# Table of density and elastic constant C12 for crystals that contain palladium

Calculations with PBEsol in VASP gave density and elastic constant C12 for 8 crystals that contain palladium. The table collects the results.

| crystal | structure | density (g/cm³) | C12 (GPa) |
|---|---|---|---|
| Li3Pd | I4/mmm | 3.723 | 21.24 |
| LiPdSn2 | Heusler | 7.826 | 74.27 |
| LiMgPdSb | F-43m | 6.358 | 76.00 |
| CaCdPd2 | Heusler | 8.261 | 95.99 |
| SrPdO2 | P4/mmm | 6.777 | 139.38 |
| HgPd3 | Cu3Au type | 13.727 | 161.38 |
| Pd7Sb | Fm-3m | 11.877 | 177.60 |
| PdMo3 | Cu3Au type | 10.906 | 229.21 |

In most pairs of crystals, the one with the higher elastic constant C12 also has the higher density. Compare PdMo3 with HgPd3. The elastic constant C12 of PdMo3 is higher: 229.21 GPa against 161.38 GPa. The density of PdMo3 is lower: 10.906 g/cm³ against 13.727 g/cm³.